Listed below are 9 films that contain oxygen together with their mean nearest-neighbour distance, surface energy and minimum direct gap, as obtained from calculations with PBEsol+D3(BJ) in SIESTA.

```
crystal,crystal structure,film,mean nearest-neighbour distance (Å),surface energy (J/m²),minimum direct gap (eV)
LaOF(0001),R-3m,13.4 Å,2.43,1.313,4.11
Si3GeO8(010),Cmmm,9.1 Å,1.76,1.898,1.95
In2O3(0001),R-3c,4.8 Å,2.05,1.645,1.32
MgZnO2(11-20),P3m1,9.8 Å,1.93,1.767,2.20
MgO(110),rock salt,6.0 Å,2.01,2.986,1.95
LuOF(0001),R-3m,6.2 Å,2.24,1.549,5.06
ZnO(001),rock salt,10.7 Å,2.11,1.491,2.61
Mg4ZnO5(001),Immm,7.4 Å,2.04,3.071,1.53
KClO3(010),P2_1/m,11.2 Å,1.75,0.407,4.63
```

The crystals Mg4ZnO5(001) and KClO3(010) mark the two ends of the range in surface energy, with 3.071 J/m² and 0.407 J/m², respectively. The data suggest an inverse link between surface energy and minimum direct gap, in the sense that a smaller minimum direct gap is mostly found together with a higher surface energy. A counterexample is provided by MgO(110) and In2O3(0001). The former has the higher surface energy, 2.986 J/m² as opposed to 1.645 J/m², but the larger minimum direct gap, 1.95 eV as opposed to 1.32 eV. Taken as a group, the 3 crystals that contain magnesium have a mean surface energy of 2.608 J/m², against 1.384 J/m² for the rest of the table.